**Minimum optical phonon frequency and formation energy of crystals of three elements**

All values in the table are calculated. They cover the minimum optical phonon frequency and formation energy of 13 crystals of three elements and come from SevenNet-0+D3(BJ) runs in SevenNet 0.13.0.

```
crystal          min. optical phonon at Γ (cm⁻¹)  formation energy (eV/atom)
Sc4AlN5 (R-3m)                            116.62                      −1.947
MgZnO2 (Pmn2_1)                           111.53                      −2.114
YAlO3 (Imma)                              110.36                      −3.437
HfGeO4 (Pc)                                98.14                      −2.679
NaVS3 (R3c)                                75.25                      −0.777
MgHf2O5 (Cmcm)                             64.13                      −3.401
In2SeS (P-3m1)                             19.54                      −0.546
Au2IBr (I4_1md)                           −28.38                      −0.186
TiSiO4 (F-43m)                            −49.59                      −2.897
ZrGeO4 (R-3m)                            −121.50                      −2.270
Na2PdF6 (Fm-3m)                          −128.23                      −1.910
YAlO3 (I4/mcm)                           −153.93                      −3.420
LaBiO3 (Pmm2)                            −156.78                      −2.289
```

- Of these crystals, Sc4AlN5 has the highest minimum optical phonon frequency, at 116.62 cm⁻¹, whilst LaBiO3 has the lowest minimum optical phonon frequency, at −156.78 cm⁻¹.
- We see no obvious link between minimum optical phonon frequency and formation energy in this set.
- MgZnO2 and YAlO3 (Imma) are close in minimum optical phonon frequency, 111.53 cm⁻¹ against 110.36 cm⁻¹, but not in formation energy, −2.114 eV/atom against −3.437 eV/atom.

Negative entries in the phonon table are imaginary frequencies. They show that the structure is not stable as it stands.